For 10 films with (010) faces, the surface energy and density of states near the Fermi level given below were obtained from PBE calculations performed with GPAW.

| crystal | crystal structure | film | surface energy (J/m²) | DOS within 0.2 eV of the Fermi level (states/eV per atom) |
|---|---|---|---|---|
| Hg(010) | bcc | 11.3 Å | 0.123 | 0.2 |
| Zr3Ti2VC6(010) | C2/m | 9.6 Å | 3.101 | 0.3 |
| NiGe(010) | Pmmn | 5.0 Å | 1.085 | 0.4 |
| Ca2ZnPt(010) | Amm2 | 6.3 Å | 0.737 | 0.5 |
| Ta2WMoSi8(010) | Cmm2 | 12.0 Å | 2.092 | 0.5 |
| Al2CoCu(010) | Pmc2_1 | 15.3 Å | 1.554 | 0.5 |
| Ni2SiGe(010) | Pmc2_1 | 5.8 Å | 1.897 | 0.6 |
| MnNiP(010) | Pnma | 6.9 Å | 1.697 | 0.8 |
| HfTaSi(010) | Amm2 | 7.1 Å | 2.041 | 0.9 |
| Ca6MgAu(010) | C2/m | 8.7 Å | 0.357 | 1.0 |

Among the crystals considered, Ca6MgAu(010) has the highest density of states near the Fermi level (1.0 states/eV per atom) and Hg(010) the lowest (0.2 states/eV per atom). A comparison of the surface energy with the density of states near the Fermi level reveals no clear trend for the crystals listed.